Computed Debye temperature, minimum optical phonon frequency and elastic constant C12 of crystals that contain rhodium

This table gives the Debye temperature, minimum optical phonon frequency and elastic constant C12 of 8 crystals that contain rhodium. The values are results of calculations with r2SCAN in VASP.

| crystal | structure | elastic Debye temperature (K) | min. optical phonon at Γ (cm⁻¹) | C12 (GPa) |
|---|---|---|---|---|
| RhPb | P6/mmm | 257.0 | -82.4 | 97 |
| ThRh3 | Cu3Au type | 318.0 | 109.5 | 138 |
| TaRh | P4/mmm | 322.2 | 137.2 | 160 |
| Rh3Ge2Se2 | R-3m | 336.6 | -83.0 | 77 |
| AuRh3 | Cu3Au type | 336.9 | 130.3 | 202 |
| PtRhSi | half-Heusler | 359.2 | 213.4 | 130 |
| Rh3Si2Se2 | R-3m | 383.4 | -96.6 | 82 |
| RhSi | P2_13 | 477.7 | 113.2 | 189 |

Of all entries, PtRhSi has the highest minimum optical phonon frequency (213.4 cm⁻¹). At the other end stands Rh3Si2Se2, with -96.6 cm⁻¹. Crystals with a higher elastic constant C12 tend to have a higher minimum optical phonon frequency as well. The rule is not strict. Compare RhSi and PtRhSi. The elastic constant C12 of RhSi is higher, at 189 GPa against 130 GPa. Yet its minimum optical phonon frequency is lower: 113.2 cm⁻¹ against 213.4 cm⁻¹.

The table reports imaginary phonon frequencies as negative numbers. A structure with an imaginary frequency is not stable in this form.